# Computed distance to the site's neighbours and change in volume per atom across ruthenium-doped crystals

Here you will find 6 ruthenium-doped crystals with their distance to the site's neighbours and change in volume per atom, each value calculated using SevenNet-l3i5+D3(BJ) as implemented in SevenNet 0.13.0.

| crystal | crystal structure | defect | mean distance to neighbours (Å) | change in volume (%) |
|---|---|---|---|---|
| WSe2 | P6_3/mmc | Ru-doped, cell of 24 atoms | 2.50 | −0.3 |
| Ta3N5 | Cmcm | Ru-doped, cell of 48 atoms | 2.09 | −0.5 |
| TaNbO5 | Amm2 | Ru-doped, +2.4% biaxial strain in the (001) plane, cell of 28 atoms | 1.97 | −0.6 |
| GaCuSe2 | I-42d | Ru-doped, cell of 32 atoms | 2.40 | −0.7 |
| InSe | P6_3/mmc | Ru-doped, cell of 32 atoms | 2.45 | −1.9 |
| AlIn2SbP2 | P3m1 | Ru-doped, cell of 36 atoms | 2.27 | −2.4 |

Of all entries, Ru-doped WSe2 has the largest change in volume per atom (−0.3 %) and Ru-doped AlIn2SbP2 has the smallest change in volume per atom (−2.4 %). Within this table, the change in volume per atom and the distance to the site's neighbours look unrelated.